# Density of states near the Fermi level and Fermi velocity in a set of crystals that contain carbon

Here we look at 6 crystals that contain carbon. Their density of states near the Fermi level and Fermi velocity were calculated with PBE, using Elk, and are given in the table. All crystal structures come from an earlier relaxation with LDA. The mean atomic mass in the table is not a calculated result, since it follows directly from the formula.

```
crystal           DOS within 0.2 eV of the Fermi level (states/eV per atom)  mean atomic mass (u)  mean Fermi velocity (×10⁵ m/s)
TaC (WC type)                                                           0.8                  96.5                             3.8
WC (zinc blende)                                                        0.5                  97.9                             4.5
TaC (NiAs type)                                                         0.4                  96.5                             4.8
TaC (P6_3/mmc)                                                          0.4                  96.5                             6.7
NbC (rock salt)                                                         0.4                  52.5                             8.3
TaC (rock salt)                                                         0.3                  96.5                             9.8
```

Crystals with a higher Fermi velocity mostly have a lower density of states near the Fermi level. Of all the crystals in the table, TaC (rock salt) has the highest Fermi velocity (9.8 ×10⁵ m/s) and TaC (WC type) the lowest (3.8 ×10⁵ m/s).